Calculated ionisation energy, surface energy, electron affinity and band gap of films with (0001) faces

For 10 films with (0001) faces, the table gives the ionisation energy, surface energy, electron affinity and band gap. These are calculated values, obtained with r2SCAN in GPAW.

\begin{tabular}{lrrrrrr}
\hline
crystal & crystal structure & film & ionisation energy (eV) & surface energy (J/m²) & electron affinity (eV) & band gap (eV) \\
\hline
BeF2(0001) & P3\_121 & 5.3 Å & 10.0 & 0.926 & 1.9 & 8.09 \\
GeO2(0001) & P3\_221 & 11.4 Å & 8.7 & 0.675 & 4.4 & 4.32 \\
SiO2(0001) & P3\_221 & 10.9 Å & 8.7 & 2.527 & 4.1 & 4.55 \\
SnO2(0001) & P3\_221 & 8.3 Å & 7.7 & 0.630 & 5.3 & 2.34 \\
Lu2S3(0001) & R-3c & 12.0 Å & 7.5 & 0.367 & 4.8 & 2.69 \\
Ge3N4(0001) & P6\_3/m & 7.7 Å & 6.2 & 2.311 & 5.0 & 1.16 \\
Si3N4(0001) & P6\_3/m & 4.4 Å & 6.0 & 3.154 & 4.3 & 1.71 \\
Sn3N4(0001) & P6\_3/m & 5.2 Å & 5.8 & 1.879 & 5.6 & 0.18 \\
HfC(0001) & P6\_3/mmc & 7.0 Å & 4.1 & 1.752 & 3.1 & 0.99 \\
Na3Sb(0001) & P6\_3/mmc & 9.5 Å & 2.9 & 0.294 & 1.9 & 1.05 \\
\hline
\end{tabular}

The band gap mostly follows the ionisation energy. Crystals whose ionisation energy is higher generally show a larger band gap. There are exceptions, Sn3N4(0001) among them. Its ionisation energy (5.8 eV) is higher than that of Na3Sb(0001) (2.9 eV), while its band gap (0.18 eV) is smaller than that of Na3Sb(0001) (1.05 eV).

The largest band gap in the table belongs to BeF2(0001), at 8.09 eV. At the other end, Sn3N4(0001) has the smallest band gap, at 0.18 eV. A mean band gap of 1.02 eV is found for the 3 crystals that contain nitrogen, against 3.43 eV for the remaining ones.